### Table of films with (100) faces: work function and density of states near the Fermi level

The table lists the work function and density of states near the Fermi level of 16 films with (100) faces. All values were calculated with MS2 in GPAW. Before these calculations, the structures had been relaxed with PBEsol.

| crystal | crystal structure | film | work function (eV) | DOS within 0.2 eV of the Fermi level (states/eV per atom) |
|---|---|---|---|---|
| OsB2(100) | Pmmn | 7.2 Å | 5.119 | 0.31 |
| CuAu(100) | Pmmn | 8.4 Å | 4.813 | 0.34 |
| CuAgPdSn(100) | Pmn2_1 | 6.8 Å | 4.656 | 0.51 |
| Hf3Ge2(100) | P4/mbm | 3.6 Å | 3.980 | 1.36 |
| CaNiGeH(100) | P4/nmm | 3.9 Å | 3.888 | 0.50 |
| Ba4Sr(100) | – | 11 Å, Ba at the surface | 2.320 | 1.34 |
| TiGe2(100) | Fddd | 7.5 Å | 4.053 | 0.77 |
| TiSiGe(100) | Fdd2 | 7.3 Å | 3.981 | 0.72 |
| LuNi2B2C(100) | I4/mmm | 3.4 Å | 4.593 | 0.48 |
| TiPdSi2(100) | P2_1/m | 9.7 Å | 4.551 | 0.47 |
| CsBa3Sr(100) | – | 11 Å, Cs at the surface | 2.054 | 1.43 |
| CeRh2P2(100) | P4/nmm | 6.2 Å | 3.890 | 1.14 |
| CoGe(100) | C2/m | 11.4 Å | 4.568 | 0.58 |
| CdGeTe2(100) | – | 12 Å, Cd at the surface | 4.632 | 0.31 |
| Ba3SrCa(100) | – | 11 Å, Ca at the surface | 2.557 | 1.15 |
| Ga3Co(100) | P4_2/mnm | 6.2 Å | 4.353 | 0.63 |

A close pair in work function is formed by CaNiGeH(100) and CeRh2P2(100), with 3.888 eV and 3.890 eV. In density of states near the Fermi level they are clearly apart: 0.50 states/eV per atom and 1.14 states/eV per atom. In most cases, a larger work function goes with a lower density of states near the Fermi level. Exceptions may occur. Against this tendency, the density of states near the Fermi level of TiGe2(100) (0.77 states/eV per atom) is higher than that of CaNiGeH(100) (0.50 states/eV per atom), although TiGe2(100) has a larger work function (4.053 eV against 3.888 eV). The crystals that contain barium number 3. A mean density of states near the Fermi level of 1.31 states/eV per atom is found for them, against 0.62 states/eV per atom for the rest.